**Volume per atom and density of crystals that contain selenium**

This table contains calculated values of the volume per atom and density for 14 crystals that contain selenium. The calculations were made with rev-vdW-DF2 in VASP.

| crystal | structure | volume per atom (Å³) | density (g/cm³) |
|---|---|---|---|
| NbMo3Se3S5 | P3m1 | 19.136 | 5.626 |
| Pt2Se3S | P2_1/m | 20.024 | 9.110 |
| Mo2TeSe2S | Pm | 21.002 | 6.714 |
| PtSn2SeS5 | P3m1 | 21.867 | 5.668 |
| TiSnSe2S2 | P3m1 | 22.562 | 4.767 |
| Nb2MoSnSe8 | Pmm2 | 22.712 | 6.289 |
| GeSnSeS | P2_1/m | 24.097 | 5.209 |
| HfTiTeSe3 | P2_1/m | 24.352 | 6.715 |
| MoSnTeSe3 | P3m1 | 24.563 | 6.526 |
| GaSb3Te2Se2S2 | Cm | 27.145 | 5.581 |
| BiSbSe3 | R3m | 27.999 | 6.733 |
| Ge2Sn2Te3Se | Pm | 28.981 | 6.048 |
| Zr4Te7Se | P3m1 | 29.823 | 6.204 |
| MgSnSeS | P-6m2 | 31.203 | 3.380 |

The volume per atom ranges from 19.136 Å³ for NbMo3Se3S5 to 31.203 Å³ for MgSnSeS. No systematic connection between the volume per atom and the density can be made out from the values listed. Density is obtained as the mean atomic mass divided by the volume per atom. With the mass in u and the volume in Å³, the quotient is multiplied by 1.6605 to give g/cm³. Averaged over the 4 crystals that contain molybdenum, the volume per atom is 21.853 Å³. Over the other crystals it is 25.805 Å³.